Computed values for niobium-doped crystals that contain carbon: substitution energy and density of states near the Fermi level

Calculated substitution energy and density of states near the Fermi level are given for 16 niobium-doped crystals that contain carbon. The calculations were done with r2SCAN in VASP.

| crystal | crystal structure | defect | substitution energy (eV) | DOS within 0.4 eV of the Fermi level (states/eV per atom) |
|---|---|---|---|---|
| Hf4TiC5 | R-3m | Nb-doped, cell of 30 atoms | 0.6 | 0.143 |
| WSi4C5 | R3m | Nb-doped, cell of 40 atoms | -1.0 | 0.195 |
| WMo2C3 | P-6m2 | Nb-doped, cell of 24 atoms | -0.2 | 0.235 |
| Zr5C3N2 | R-3m | Nb-doped, cell of 30 atoms | 1.3 | 0.242 |
| Zr2CN | R-3m | Nb-doped, cell of 28 atoms | 1.2 | 0.249 |
| HfTaC2 | R-3m | Nb-doped, cell of 28 atoms | 0.1 | 0.263 |
| HfTa4C5 | R-3m | Nb-doped, cell of 40 atoms | 1.1 | 0.282 |
| HfTi3C2N2 | Pm | Nb-doped, cell of 32 atoms | 1.0 | 0.307 |
| Hf3TiAl2C2 | P3m1 | Nb-doped, cell of 32 atoms | 0.1 | 0.307 |
| Hf2TiCN2 | P-3m1 | Nb-doped, cell of 24 atoms | 1.3 | 0.338 |
| HfWCN | P3m1 | Nb-doped, cell of 36 atoms | 0.1 | 0.351 |
| TaSiC2 | P3m1 | Nb-doped, cell of 36 atoms | 0.1 | 0.395 |
| TiTa2MoC2 | P3m1 | Nb-doped, cell of 24 atoms | 0.1 | 0.417 |
| ZrAlWC | P-6m2 | Nb-doped, cell of 32 atoms | 0.2 | 0.469 |
| V2AlC | P6_3/mmc | Nb-doped, cell of 32 atoms | 0.3 | 0.518 |
| Ti6Ga2C | P4/mmm | Nb-doped, cell of 36 atoms | 0.1 | 0.920 |

Of all entries, the density of states near the Fermi level of Nb-doped Ti6Ga2C is highest (0.920 states/eV per atom). That of Nb-doped Hf4TiC5 is lowest (0.143 states/eV per atom). No clear tendency links the density of states near the Fermi level to the substitution energy in these data.